The table lists bulk modulus and longitudinal speed of sound for 8 crystals of space group P3m1. I calculated every value with SevenNet-0, running SevenNet.

```
crystal     bulk modulus (GPa)  longitudinal speed of sound (km/s)
BaGa4Sn                   34.0                                 2.6
Cd2TeS                    38.7                                 3.2
Mg5HgSe2S4                47.7                                 4.5
MgCo7O8                  102.0                                 5.3
Al6NiCuPt2               132.9                                 4.9
GdLuO3                   144.8                                 4.5
PtRhRu2                  261.6                                 4.8
Ta2NbCN2                 282.7                                 6.1
```

In terms of bulk modulus, the range runs from 34.0 GPa for BaGa4Sn up to 282.7 GPa for Ta2NbCN2. On the whole, the bulk modulus rises with the longitudinal speed of sound in this table. MgCo7O8 doesn't follow this. Its longitudinal speed of sound is higher than that of GdLuO3 (5.3 km/s against 4.5 km/s), yet its bulk modulus, 102.0 GPa, is lower than the 144.8 GPa of GdLuO3.